**Crystals of space group P1: Young's modulus, mean nearest-neighbour distance, formation energy and Poisson's ratio**

Here we look at 13 crystals of space group P1. For each one, the table gives the Young's modulus, mean nearest-neighbour distance, formation energy and Poisson's ratio, calculated with PET-MAD-S 1.6 using UPET 0.3.1.

```
crystal        Young's modulus (GPa)  mean nearest-neighbour distance (Å)  formation energy (eV/atom)  Poisson's ratio
Zn2Si2SbAsP2                     111                               2.3444                     −0.2411             0.24
K4Se3S3                           22                               2.6009                     −0.9615             0.28
Zn2Pb2SbAsP2                      69                               2.4803                     −0.0692             0.29
ZnBePb2As4                        79                               2.4088                     −0.0989             0.27
In4Se5S                           34                               2.5569                     −0.6987             0.27
TaNbPN                           332                               2.3095                     −0.8459             0.25
Be2SiSnSb3As                      94                               2.4019                     −0.0378             0.24
Al3GaPN3                         223                               1.9624                     −0.9973             0.27
Sc4AlGa2BN8                      217                               1.8703                     −1.2896             0.20
Zn2Sn2SbAsP2                      84                               2.4619                     −0.2122             0.26
In10SbAs6P3                       66                               2.6041                     −0.3535             0.30
Zn2Ge2SbAsP2                      99                               2.4000                     −0.1888             0.25
Li2ZnGeTe2Se2                     39                               2.4906                     −0.7752             0.30
```

Comparing any two crystals in the table, the one with the larger mean nearest-neighbour distance will usually have the higher Poisson's ratio too. This is a general pattern rather than a rule without exceptions. One exception is given by Be2SiSnSb3As and Al3GaPN3, with values of mean nearest-neighbour distance of 2.4019 Å and 1.9624 Å and values of Poisson's ratio of 0.24 and 0.27. Here the crystal with the larger mean nearest-neighbour distance, Be2SiSnSb3As, has the lower Poisson's ratio. A simple series shows a clear trend. In Zn2Si2SbAsP2 0.24, Zn2Ge2SbAsP2 0.25, Zn2Sn2SbAsP2 0.26, Zn2Pb2SbAsP2 0.29, one element is replaced by the next one down its group, and each replacement raises the Poisson's ratio.